Outward shift of the neighbours, defect formation energy and maximum shift of a host atom for a set of nitrogen vacancies in crystals that contain nitrogen

Using MACE with MACE-MPA-0, we calculated the outward shift of the neighbours, defect formation energy and maximum shift of a host atom of 11 nitrogen vacancies in crystals that contain nitrogen. Here are the numbers.

| crystal | crystal structure | defect | mean outward shift of neighbours (Å) | defect formation energy (eV) | max. shift of a host atom (Å) |
|---|---|---|---|---|---|
| GaAl3N4 | C222 | N vacancy (next to 2 Al and 2 Ga), −2.4% biaxial strain in the (110) plane, cell of 31 atoms | -0.12 | 3.92 | 0.18 |
| ZnGeN2 | R-3m | N vacancy, cell of 27 atoms | -0.12 | 1.41 | 0.37 |
| ZrMoN2 | P-6m2 | N vacancy (next to 3 Mo and 2 Zr), cell of 31 atoms | -0.10 | 0.62 | 0.53 |
| Si3Ge3N8 | Cc | N vacancy (site 4 of 8), cell of 27 atoms | -0.09 | 3.65 | 0.21 |
| ScAl4InN6 | P3m1 | N vacancy (site 5 of 6), cell of 35 atoms | -0.06 | 4.18 | 0.11 |
| MgHf3N4 | Pm-3m | N vacancy (next to 4 Hf and 2 Mg), cell of 31 atoms | 0.02 | 3.84 | 0.05 |
| Zr5HfN6 | P2/m | N vacancy (site 4 of 4), cell of 23 atoms | 0.03 | 2.99 | 0.03 |
| YInN2 | R-3m | N vacancy, cell of 27 atoms | 0.03 | 2.11 | 0.08 |
| Zr2Hf3N5 | R-3m | N vacancy (site 3 of 3), cell of 29 atoms | 0.04 | 3.36 | 0.05 |
| YSc2In2N5 | Cm | N vacancy (next to 3 In and 3 Sc), cell of 29 atoms | 0.04 | 1.93 | 0.16 |
| Zr2HfTiN4 | Pmm2 | N vacancy (site 2 of 4), cell of 31 atoms | 0.05 | 3.11 | 0.10 |

There is a tendency for a larger outward shift of the neighbours to come with a smaller maximum shift of a host atom, with some exceptions. One exception is the N vacancy in YSc2In2N5 compared with the N vacancy in MgHf3N4: the N vacancy in YSc2In2N5 has the larger outward shift of the neighbours of the two (0.04 Å against 0.02 Å), yet its maximum shift of a host atom is larger (0.16 Å against 0.05 Å). The mean outward shift of the neighbours is 0.04 Å for the group of 4 crystals that contain hafnium, against -0.06 Å outside that group. The energies below are for neutral defects, with the pure elements as the reference for atoms added or removed.